# Calculated formation energy, density, mean nearest-neighbour distance and maximum atomic spin moment for crystals of space group P-3m1

I ran rev-vdW-DF2 calculations in VASP on 9 crystals of space group P-3m1, and the table below collects their formation energy, density, mean nearest-neighbour distance and maximum atomic spin moment.

| crystal | formation energy (eV/atom) | density (g/cm³) | mean nearest-neighbour distance (Å) | max. spin moment of an atom (μB) |
|---|---|---|---|---|
| FeCl2 | -0.84 | 3.464 | 2.45 | 3.50 |
| FeBr2 | -0.64 | 4.930 | 2.60 | 3.45 |
| Co3Ni2Pd | 0.06 | 9.658 | 2.47 | 1.69 |
| Zr2VSe6 | -1.10 | 5.612 | 2.64 | 1.28 |
| Zr2TiVS8 | -1.42 | 3.693 | 2.48 | 1.10 |
| FeTe2 | -0.09 | 7.543 | 2.57 | 1.08 |
| VSn3Se8 | -0.38 | 5.876 | 2.62 | 1.04 |
| ReMoTe4 | -0.01 | 8.603 | 2.72 | 0.37 |
| TiPtTe2Se2 | -0.69 | 7.570 | 2.65 | 0.27 |

Where the formation energy is higher, the density is usually higher too. I note an exception in VSn3Se8 and TiPtTe2Se2. The formation energy is -0.38 eV/atom for VSn3Se8 and -0.69 eV/atom for TiPtTe2Se2, and the density is 5.876 g/cm³ and 7.570 g/cm³, so the density of VSn3Se8 is lower. The 3 crystals that contain tellurium have a mean density of 7.905 g/cm³. The others average 5.539 g/cm³.